## Calculated values of maximum zone-centre phonon frequency without LO shift and effective electron mass for crystals that contain aluminium

This table gives the maximum zone-centre phonon frequency without LO shift and effective electron mass of 10 crystals that contain aluminium. All values were calculated with r2SCAN using VASP 6.6.1.

```
crystal             max. phonon at Γ, no LO shift (cm⁻¹)  electron mass (mₑ)
AlH3 (R-3c)                                      2072.43               0.332
MgAl2Se4 (I-42m)                                  419.16               0.216
CaAlPO (P6_3mc)                                   806.87               0.353
AlGaIn2Sb4 (P-4m2)                                317.68               0.033
Al2SbAs (P-4m2)                                   365.95               0.181
GaAlN2 (R3m)                                      728.12               0.237
Al2InP2N (Imm2)                                   723.18               0.192
AlGaIn2As4 (P-42m)                                338.92               0.055
AlIn4As5 (I-4m2)                                  346.85               0.036
Ba2TaAlO6 (Fm-3m)                                 786.05               0.924
```

As a rule, though with some exceptions, I find a higher maximum zone-centre phonon frequency without LO shift for crystals whose effective electron mass is larger. The tendency does not hold for Ba2TaAlO6 and AlH3. The effective electron mass of Ba2TaAlO6 is larger (0.924 mₑ, against 0.332 mₑ for AlH3). Its maximum zone-centre phonon frequency without LO shift is lower (786.05 cm⁻¹, against 2072.43 cm⁻¹). I obtain the largest effective electron mass for Ba2TaAlO6, with 0.924 mₑ, and the smallest for AlGaIn2Sb4, with 0.033 mₑ. Of the crystals in the table, 4 contain indium. Their mean effective electron mass is 0.079 mₑ, while that of the others is 0.374 mₑ.